### The band gap and density of crystals that contain oxygen

Calculations with PBE in VASP give the band gap and density of the 13 crystals that contain oxygen collected in the table. The band gaps obtained with PBE are, in most cases, smaller than the measured ones.

| crystal | structure | band gap (eV) | density (g/cm³) |
|---|---|---|---|
| LaBO3 | P2_1/m | 4.1 | 5.009 |
| Si3SnO8 | Pmmm | 2.7 | 4.973 |
| HfTi2GeO8 | Cm | 2.4 | 5.396 |
| MoTe3O12 | R-3 | 1.6 | 5.460 |
| Cu5HgSbO6 | P-31c | 0.0 | 7.366 |
| Cd3HgO4 | Pm-3m | 0.0 | 8.904 |
| InAg3O2 | R-3m | 0.0 | 6.496 |
| LaO | zinc blende | 0.0 | 5.656 |
| YCd4AsO4 | P4/mmm | 0.0 | 6.429 |
| Ba2TaFeO6 | P4/mmm | 0.0 | 7.258 |
| WSnO4 | P4/mmm | 0.0 | 9.370 |
| CaIrSO2 | P4/mmm | 0.0 | 6.290 |
| Ni2CuO3 | I4/mmm | 0.0 | 6.713 |

On the whole, the band gap is smaller where the density is higher, though the tendency is not without exceptions. Compare LaBO3 with Si3SnO8. The density of LaBO3 is 5.009 g/cm³, that of Si3SnO8 4.973 g/cm³, and yet the band gap of LaBO3 (4.1 eV) is larger than that of Si3SnO8 (2.7 eV). Of all the crystals listed, WSnO4 has the highest density (9.370 g/cm³) and Si3SnO8 the lowest (4.973 g/cm³).